A comparison of volume per atom, formation energy and density across crystals that contain aluminium

For this report I calculated the volume per atom, formation energy and density of 12 crystals that contain aluminium, using PET-OMat-S in UPET, and the results are gathered in the table below.

```
crystal         structure  volume per atom (Å³)  formation energy (eV/atom)  density (g/cm³)
TiAlC2             P4/mmm                  10.0                       −0.11              4.1
Mn4Al4CoNi3Si4      P-43m                  11.3                       −0.42              6.2
GaAlN2               P2/m                  12.1                       −0.24              4.3
TaAlFe2           Heusler                  12.9                       −0.45             10.3
Sc4AlGa3N8           P3m1                  13.0                       −1.18              4.2
Ti3VAl6Ni2           P2/m                  14.5                       −0.43              4.5
Al6Ni                R-3m                  15.3                       −0.13              3.4
AlW                  Cmmm                  15.5                        0.02             11.3
AlIn2              I4/mmm                  24.2                        0.14              5.9
Al2GaInSe4           I222                  25.3                       −0.47              4.5
Al2GaInSb3As           Pm                  30.0                       −0.18              4.7
GaAlSb2              P2/m                  30.6                       −0.04              4.6
```

The density is highest for AlW, at 11.3 g/cm³, and lowest for Al6Ni, at 3.4 g/cm³. The density and the volume per atom do not appear to be related in any obvious way here. In g/cm³, the density is 1.6605 times the mean atomic mass in u divided by the volume per atom in Å³.